## Band gap, Debye temperature and shear modulus for a set of crystals of 5 elements

The table lists the band gap, Debye temperature and shear modulus of 10 crystals of 5 elements. All values were calculated with PBEsol in the unnamed plane-wave code.

```
crystal       structure  band gap (eV)  elastic Debye temperature (K)  shear modulus (GPa)
Ca6Ag6SbAsP4        P-6            0.0                         337.82                 42.7
Zn2AlAgSeS3          Cm            1.6                         299.74                 26.8
ThYNi4B4C2         Cmmm            0.0                         465.11                 75.3
Y2ScCu2AgO6          C2            2.5                         364.33                 37.0
MgCuAgSiSe4         I-4            0.7                         233.05                 19.0
Ga4Cu2P2SeS3         C2            0.4                         365.23                 40.0
CaMg2ZnCd2S6         Cm            2.1                         241.27                 14.1
ZrHf2TiC2N2      P4/mmm            0.0                         647.79                196.0
Ga2CuPSeS        C222_1            0.3                         348.36                 38.7
CdCu2SiSeS3          Cm            0.9                         309.70                 29.4
```

Crystals with a higher shear modulus mostly have a smaller band gap. There are exceptions. Y2ScCu2AgO6 is an exception. Its shear modulus is higher than that of MgCuAgSiSe4 (37.0 GPa against 19.0 GPa). Yet its band gap is larger: 2.5 eV against 0.7 eV.